The values in the following table are the mean nearest-neighbour distance and surface energy of 7 films that contain silicon. I obtained them from revPBE calculations carried out in SIESTA 5.4.2.

```
crystal         crystal structure    film  mean nearest-neighbour distance (Å)  surface energy (J/m²)
ZrCo2Si2(100)              I4/mmm   3.7 Å                                2.343                   2.35
HfNi2Si2(100)              I4/mmm   5.6 Å                                2.365                   2.23
Pt2Si(101)                 I4/mmm   9.9 Å                                2.434                   1.25
TiVSi4(010)                  Amm2   3.5 Å                                2.491                   1.96
CaSi2(10-11)                 R-3m  19.4 Å                                2.635                   0.88
TiSi(010)                    Cmmm   8.3 Å                                2.648                   1.13
Y2AlSi2Sn(010)               C2/m   6.2 Å                                2.775                   0.86
```

I find the largest mean nearest-neighbour distance for Y2AlSi2Sn(010) and the smallest for ZrCo2Si2(100), at 2.775 Å and 2.343 Å respectively. Where one crystal has a larger mean nearest-neighbour distance than another, its surface energy is usually lower. The surface energy of TiVSi4(010) is higher than that of Pt2Si(101) (1.96 J/m² against 1.25 J/m²), even though TiVSi4(010) has the larger mean nearest-neighbour distance (2.491 Å against 2.434 Å).